Table of effective hole mass, mean nearest-neighbour distance, density and minimum direct gap for crystals of three elements

The table below lists the effective hole mass, mean nearest-neighbour distance, density and minimum direct gap of 8 crystals of three elements, calculated with PBEsol in Quantum ESPRESSO.

```
crystal   structure  hole mass (mₑ)  mean nearest-neighbour distance (Å)  density (g/cm³)  minimum direct gap (eV)
TiSiO4       I4_1md             1.5                               1.7907             4.26                      1.6
Ag2SiO3        Cmcm             1.1                               1.8070             5.69                      1.0
Mg2GeO4      spinel             0.9                               1.8697             4.35                      3.2
CaZn2N2       P-3m1             0.3                               2.1540             5.48                      0.8
Zn5HgS6        P3m1             0.5                               2.3295             4.96                      0.9
MgZnSe2       P-4m2             0.3                               2.4802             4.26                      1.7
Mg5ZnSe6       Cmmm             0.5                               2.6897             4.59                      0.8
KAgTe        P4/nmm             0.3                               3.0843             5.19                      0.7
```

As a rule, though not in every case, the effective hole mass is smaller where the mean nearest-neighbour distance is larger. Compare Mg5ZnSe6 with CaZn2N2: the former has the larger mean nearest-neighbour distance, at 2.6897 Å against 2.1540 Å, but its effective hole mass of 0.5 mₑ is larger than the 0.3 mₑ of CaZn2N2. For the 3 entries that contain oxygen, the mean effective hole mass comes to 1.2 mₑ. For all other entries it is 0.4 mₑ.